Table: lattice parameter a and formation energy for crystals of space group R-3m that contain fluorine

Here we collect 6 crystals of space group R-3m that contain fluorine and their lattice parameter a and formation energy. Every value was calculated with SevenNet-l3i5+D3(BJ), using SevenNet 0.13.0.

| crystal | a (Å) | formation energy (eV/atom) |
|---|---|---|
| Li3AgF4 | 2.9062 | -2.526 |
| LiHF2 | 3.0049 | -2.377 |
| Sr2NF | 3.7435 | -2.016 |
| YAgF4 | 3.9657 | -3.082 |
| BiOF | 3.9862 | -1.911 |
| RbYF4 | 4.0425 | -3.774 |

The lattice parameter a ranges from 2.9062 Å for Li3AgF4 up to 4.0425 Å for RbYF4. The formation energy and the lattice parameter a show no obvious trend against each other in this set.